Calculated band gaps for crystals of space group I-4

I ran LDA (VWN) calculations in FLEUR for 14 crystals of space group I-4, and the table gives their band gaps. I took the structures from an earlier relaxation with PBEsol. Unlike the other columns, the mean atomic mass follows from the formula alone and needs no calculation.

```
crystal	band gap (eV)	mean atomic mass (u)
ZnGa2Se4	1.3	74.4
HfSi5N8	3.3	30.8
ZnCu2SiS4	1.6	43.6
CdCuAgSiSe4	0.1	78.5
ZnCdGe2As4	0.0	77.8
CdAgAuSiSe4	0.0	95.2
Si5GeN8	3.5	23.2
SrCaTaGaO6	4.2	47.4
InTlTe5	0.3	136.7
Cd4HgTe5	0.2	128.8
ZnAu2SiS4	0.5	77.0
SrCaAu4O8	1.6	74.5
Li8PH2N	1.4	8.5
BaSrNbBiO6	2.2	62.3
```

- The 4 crystals that contain cadmium have a mean band gap of 0.1 eV, the others a mean of 2.0 eV.
- The mean atomic mass and the band gap tend to move in opposite directions in this set.
- SrCaTaGaO6 does not follow this: its mean atomic mass is higher than that of Li8PH2N (47.4 u against 8.5 u), yet its band gap is larger (4.2 eV against 1.4 eV).